Results for crystals of space group C2: mean nearest-neighbour distance and density

For 11 crystals of space group C2, the mean nearest-neighbour distance and density were calculated with PET-OMat-S using UPET and are given below. Unlike the other columns, the mean atomic mass comes directly from the formula, not from the calculations. Some of the crystals considered here are hypothetical, and calculations of this type cannot show whether they can be prepared.

```
crystal	mean atomic mass (u)	mean nearest-neighbour distance (Å)	density (g/cm³)
V2ZnCdO7	35.61	1.814	4.3
Sc4AlInN6	33.81	2.184	5.0
CuPt	129.31	2.671	15.4
Al7Sb4P3	54.92	2.480	3.5
Ga3In5Te8	112.75	2.861	5.8
Sc2GeTe2Se2	82.24	2.689	5.0
Hf3Si3N8	52.27	1.805	7.3
Li2Al2SeS3	30.37	2.334	2.4
BaSr2Sn3O6	63.72	2.208	5.6
Li7Mn4CoO12	21.64	1.975	4.1
TaInAs	123.56	2.696	10.5
```

The density spans from 2.4 g/cm³ for Li2Al2SeS3 to 15.4 g/cm³ for CuPt. Crystals with a higher mean atomic mass tend to have a higher density as well. The trend does not hold for Al7Sb4P3 and Sc4AlInN6. Although the mean atomic mass of Al7Sb4P3 is higher (54.92 u versus 33.81 u), its density, 3.5 g/cm³, is lower than that of Sc4AlInN6, 5.0 g/cm³. The lower density of Al7Sb4P3 relative to Sc4AlInN6 arises from its larger volume per atom, 25.688 Å³ compared with 11.300 Å³. This outweighs its higher mean atomic mass. The mean density is 3.6 g/cm³ among the 3 crystals that contain aluminium and 7.2 g/cm³ among the others.